Here we look at 15 crystals that contain carbon. For each one, the table gives the volume per atom and net spin moment per atom, calculated with PBE using VASP 6.6.1.

| crystal | volume per atom (Å³) | net moment per atom (μB) |
|---|---|---|
| Nb3Ni20C6 (Fm-3m) | 10.0 | 0.00 |
| VCrIrC2 (Pnnm) | 10.1 | 0.00 |
| Ni6Sn4C (P6_3/mmc) | 14.9 | 0.00 |
| Sc2Mn4Al3C3 (Cmcm) | 12.1 | 0.00 |
| Ni6Cu3Pt3C5 (P-62m) | 10.3 | 0.00 |
| Ta4NiC3 (P6_3/mmc) | 12.4 | 0.00 |
| V2CrSbC (Cmcm) | 13.5 | 0.00 |
| V6BC3 (P-3m1) | 10.4 | 0.00 |
| Li2Ni3C (P4_332) | 9.8 | 0.00 |
| V3Cr6Co3C2 (Imm2) | 10.9 | 0.00 |
| Mn2W3C (R32) | 12.9 | 0.17 |
| TiV2CN2 (P-6m2) | 9.3 | 0.22 |
| V3C2F (P-4m2) | 10.4 | 0.31 |
| Mn23B2C4 (Imm2) | 9.7 | 0.49 |
| Y3Mn6NiC2 (P6_3/mmc) | 14.0 | 1.05 |

Sorting the crystals by volume per atom does not bring any order into the net spin moment per atom. In this table, the two properties are not clearly related. It is instructive to compare Li2Ni3C with Mn23B2C4. Their volume per atom is almost the same (9.8 Å³ and 9.7 Å³), yet the net spin moment per atom is 0.00 μB for Li2Ni3C and 0.49 μB for Mn23B2C4. With PBE, calculated volumes are usually a little larger than measured ones. The densities are therefore slightly too low.